For 7 films with (001) faces that contain germanium, the electron affinity and surface energy relative to the bulk and H2 were calculated with PBE using CP2K 2026.2, and the results are collected in the following table.

| crystal | crystal structure | film | electron affinity (eV) | surface energy against bulk and H2 (J/m²) |
|---|---|---|---|---|
| SiGe7(001) | C2/m | 8.0 Å, H-capped | 3.09 | 0.35 |
| SiGeSn(001) | C2/m | 10.6 Å, H-capped | 3.96 | 0.57 |
| Ge(001) | diamond | 7.2 Å, H-capped | 3.62 | 0.58 |
| SiGe2Sn(001) | C2/m | 7.1 Å, H-capped | 3.76 | 0.51 |
| SiGeSn2(001) | C2/m | 15.0 Å, H-capped | 4.21 | 0.75 |
| Si3Ge(001) | C2/m | 13.4 Å, H-capped | 3.51 | 0.44 |
| Ge5Sn(001) | C2/m | 10.7 Å, H-capped | 4.10 | 0.55 |

At 4.21 eV, the electron affinity of SiGeSn2(001) is largest among these crystals, and at 3.09 eV, that of SiGe7(001) is smallest. The surface energy relative to the bulk and H2 and the electron affinity broadly rise together. Where the surface energy relative to the bulk and H2 is higher, the electron affinity is usually larger too. Comparing Ge(001) with Ge5Sn(001) shows a departure from the tendency: Ge(001) has the higher surface energy relative to the bulk and H2 (0.58 J/m² versus 0.55 J/m²) but the smaller electron affinity (3.62 eV versus 4.10 eV).